For this numerical experiment the defect formation energy, gap between filled and empty levels and maximum shift of a host atom of 8 oxygen interstitials in crystals that contain oxygen were calculated with PBEsol, using VASP 6.6.1, and the results are collected in the following table.

\begin{tabular}{lrrrrr}
\hline
crystal & crystal structure & defect & defect formation energy (eV) & gap between filled and empty levels (eV) & max. shift of a host atom (Å) \\
\hline
MgZn2CdO4 & Pm & O interstitial, cell of 33 atoms & 1.22 & 0.8 & 0.8 \\
MgZn4O5 & I-4 & O interstitial, cell of 31 atoms & 1.53 & 1.2 & 0.8 \\
CeO2 & fluorite & O interstitial, cell of 25 atoms & 7.01 & 1.7 & 0.2 \\
AlGa3O6 & Cm & O interstitial, cell of 31 atoms & 2.07 & 2.4 & 0.6 \\
CsYO2 & P6\_3/mmc & O interstitial, cell of 33 atoms & 0.53 & 2.8 & 0.9 \\
BaTaSbO6 & P312 & O interstitial, cell of 28 atoms & 0.71 & 2.8 & 0.5 \\
ZrHfTiGeO8 & I-4 & O interstitial, cell of 25 atoms & 2.02 & 3.1 & 0.7 \\
Zr3HfO8 & I-42m & O interstitial, cell of 25 atoms & 1.86 & 3.9 & 0.9 \\
\hline
\end{tabular}

Sorting the crystals by gap between filled and empty levels does not bring their maximum shift of a host atom into any recognizable order. At the upper end of the gap between filled and empty levels values stands the O interstitial in Zr3HfO8 with 3.9 eV, and at the lower end stands the O interstitial in MgZn2CdO4 with 0.8 eV. All defects considered are neutral, with energies given for atoms exchanged with the pure elements.